### Density of states near the Fermi level and work function of films that contain palladium from calculation

Here you find 14 films that contain palladium with their density of states near the Fermi level and work function, each calculated with PBE in VASP. All calculations use geometries relaxed beforehand with PBEsol.

| crystal | crystal structure | film | DOS within 0.2 eV of the Fermi level (states/eV per atom) | work function (eV) |
|---|---|---|---|---|
| Hf2Pd(100) | I4/mmm | 9.8 Å | 0.79 | 3.683 |
| Pd2SiGe(010) | Pmc2_1 | 18.5 Å | 0.37 | 4.270 |
| InAuPdSn(11-20) | P3m1 | 8.4 Å | 0.51 | 4.305 |
| NiPdGe2(100) | Pmn2_1 | 5.3 Å | 0.45 | 4.312 |
| CuAgPdSn(100) | Pmn2_1 | 4.5 Å | 0.55 | 4.354 |
| Mn2NiPd(110) | – | 8 Å, Mn at the surface | 0.56 | 4.519 |
| CoNiPd(11-20) | P3m1 | 7.8 Å | 1.19 | 4.526 |
| GaPd2Sb(100) | Pmn2_1 | 5.6 Å | 0.56 | 4.539 |
| PdPtGe2(100) | Pmn2_1 | 5.5 Å | 0.47 | 4.540 |
| CoPdSiGe(001) | P2_1 | 14.1 Å | 0.48 | 4.612 |
| PdSi(100) | Pnma | 11.1 Å | 0.37 | 4.812 |
| PdPtSi2(100) | Pmn2_1 | 10.6 Å | 0.33 | 4.836 |
| Pd2Rh3(0001) | – | 11 Å, Pd at the surface | 1.94 | 5.104 |
| PdPt(101) | P4/mmm | 11.2 Å | 1.94 | 5.446 |

If you average the density of states near the Fermi level over the 4 crystals that contain silicon, you get 0.39 states/eV per atom. For the remaining crystals you get 0.90 states/eV per atom. If you sort by density of states near the Fermi level, the work functions come out with no clear pattern.